## Crystals that contain aluminium and their calculated density and minimum optical phonon frequency

All density and minimum optical phonon frequency values for the 14 crystals that contain aluminium below were calculated in LAMMPS at the rigid-ion Morse level.

| crystal | structure | density (g/cm³) | min. optical phonon at Γ (cm⁻¹) |
|---|---|---|---|
| LiZr2AlO6 | Pmm2 | 4.0 | -295 |
| LiAlSn2O6 | P4/mmm | 4.9 | -278 |
| BaZrAl2O6 | R32 | 5.8 | -228 |
| LiAlO2 | P6_3/mmc | 2.8 | -177 |
| BaAl2SnO6 | R32 | 6.1 | -174 |
| SrAl2SnO6 | R32 | 5.6 | -171 |
| SrAl2SnO6 | I-42m | 5.7 | -167 |
| BaTiAl2O6 | I-42m | 5.0 | -167 |
| Al2Si2O7 | Fd-3m | 3.9 | -164 |
| BaAl2SnO6 | Imm2 | 6.1 | -92 |
| Al4SiO8 | C2/m | 3.7 | -90 |
| Ba3Al2SnO8 | Cm | 6.2 | -85 |
| AlCuO2 | P6_3/mmc | 5.2 | -83 |
| Al2O3 | R3m | 3.9 | 200 |

No consistent pattern links the minimum optical phonon frequency to the density among the crystals listed. For the 3 crystals that contain lithium, the mean minimum optical phonon frequency comes to -250 cm⁻¹, and for the others to -111 cm⁻¹. Among the entries, Al2O3 has the highest minimum optical phonon frequency at 200 cm⁻¹, while LiZr2AlO6 has the lowest, at -295 cm⁻¹.

Negative values in the frequency column denote imaginary phonon modes. A structure with such a mode is not stable in the arrangement tabulated.